This section records the outward shift of the neighbours, defect formation energy and maximum shift of a host atom calculated for 9 point defects in crystals that contain lithium. All values came from PBEsol calculations carried out in GPAW.

| crystal | crystal structure | defect | mean outward shift of neighbours (Å) | defect formation energy (eV) | max. shift of a host atom (Å) |
|---|---|---|---|---|---|
| LiPd2Ge | Heusler | Ge-on-Pd antisite, cell of 32 atoms | 0.02 | 1.290 | 0.05 |
| Li3Ga2 | R-3m | Li-on-Ga antisite, cell of 35 atoms | 0.02 | 1.278 | 0.07 |
| Li3Mg3Hg2 | P-6m2 | Li-on-Mg antisite, cell of 24 atoms | −0.03 | −0.118 | 0.07 |
| Cs4LiFeBr8 | P4/mmm | Cs vacancy, cell of 27 atoms | 0.10 | 4.257 | 0.23 |
| LiTa2S4 | – | S vacancy (6-fold site), sheet, cell of 27 atoms | 0.00 | 3.909 | 0.15 |
| Li4BrCl3 | C2/m | Li vacancy (next to 1 Br and 5 Cl), +3% biaxial strain in the (001) plane, cell of 31 atoms | 0.09 | 4.355 | 0.19 |
| Li | R-3m | Li vacancy, +2% biaxial strain in the (111) plane, cell of 35 atoms | −0.04 | 0.639 | 0.08 |
| Li6BrCl5 | P2/m | Li vacancy (site 4 of 4), cell of 23 atoms | 0.07 | 4.552 | 0.21 |
| Li5BrCl4 | Immm | Li vacancy (site 3 of 3), cell of 29 atoms | 0.03 | 4.403 | 0.11 |

On the whole, where the defect formation energy was higher, the maximum shift of a host atom was larger too. Compared with the Li vacancy in Li, the Ge-on-Pd antisite in LiPd2Ge had a higher defect formation energy, 1.290 eV against 0.639 eV, and yet a smaller maximum shift of a host atom, 0.05 Å against 0.08 Å, contrary to the tendency.

Averaged over the 4 crystals that contain bromine, the maximum shift of a host atom was 0.18 Å, and over the remaining ones 0.08 Å. The largest maximum shift of a host atom in the table was that of the Cs vacancy in Cs4LiFeBr8 (0.23 Å), and the smallest was that of the Ge-on-Pd antisite in LiPd2Ge (0.05 Å). The crystals the Li vacancy in Li4BrCl3 and the Li vacancy in Li5BrCl4 had nearly the same defect formation energy (4.355 eV and 4.403 eV) but clearly different values of maximum shift of a host atom (0.19 Å and 0.11 Å). Defect energies were computed for neutral defects, with atoms exchanged against the pure elements.